## Table of maximum gap near the Fermi level, outward shift of the neighbours and defect formation energy for point defects in crystals that contain germanium

For 14 point defects in crystals that contain germanium I calculated the maximum gap near the Fermi level, outward shift of the neighbours and defect formation energy with PBE, using GPAW, and collected the results below.

| crystal | crystal structure | defect | max. gap near the Fermi level (eV) | mean outward shift of neighbours (Å) | defect formation energy (eV) |
|---|---|---|---|---|---|
| Si3Ge | P3m1 | Ge-on-Si antisite (next to 1 Ge and 3 Si), −1.5% biaxial strain in the (0001) plane, cell of 36 atoms | 0.38 | 0.042 | −0.08 |
| Ge7Te4SeS2 | Cm | Ge vacancy (site 6 of 7), cell of 41 atoms | 0.48 | 0.080 | 0.52 |
| GeP | – | Ge-on-P antisite (site 3 of 3), sheet, cell of 36 atoms | 1.46 | −0.052 | 1.30 |
| MgGeP2 | I-42d | Ge vacancy, cell of 31 atoms | 0.90 | −0.697 | 2.76 |
| GeS2 | – | Ge-on-S antisite, sheet, cell of 36 atoms | 1.27 | −0.016 | 1.53 |
| Si3Ge5 | Cm | Si-on-Ge antisite (site 7 of 10), cell of 32 atoms | 0.28 | −0.039 | 0.03 |
| Mg2SiGeN4 | Pc | N vacancy (site 3 of 4), cell of 31 atoms | 1.78 | −0.033 | 3.85 |
| Si3GeO8 | Cmmm | Ge-on-Si antisite (site 2 of 2), cell of 24 atoms | 3.32 | 0.066 | 3.03 |
| GeC7 | P-43m | C-on-Ge antisite, cell of 64 atoms | 2.44 | −0.244 | −5.30 |
| Si3Ge2C5 | P3m1 | C-on-Ge antisite (site 1 of 2), cell of 40 atoms | 1.61 | −0.270 | 2.37 |
| SiGe2 | P3m1 | Si-on-Ge antisite (site 8 of 8), cell of 36 atoms | 0.42 | −0.044 | 0.02 |
| SiGe2SnO8 | Cmm2 | O vacancy (next to 2 Ge and 1 Si), cell of 23 atoms | 1.44 | 0.046 | 4.13 |
| ZnGeP2 | I-42d | Ge-on-P antisite, cell of 32 atoms | 0.80 | 0.078 | 1.27 |
| Si2Ge | C2/m | Ge-on-Si antisite (site 4 of 4), cell of 24 atoms | 0.52 | 0.037 | 0.08 |

Of all the crystals here, the Ge vacancy in MgGeP2 has the smallest outward shift of the neighbours, −0.697 Å, and the Ge vacancy in Ge7Te4SeS2 the largest, 0.080 Å. Outward shift of the neighbours and maximum gap near the Fermi level show no clear connection in this set of crystals. Splitting the table: 3 crystals contain phosphorus, and their mean outward shift of the neighbours is −0.224 Å, against −0.034 Å for the remaining ones. These are neutral defects, and the energies assume atoms are taken from or returned to the pure elements.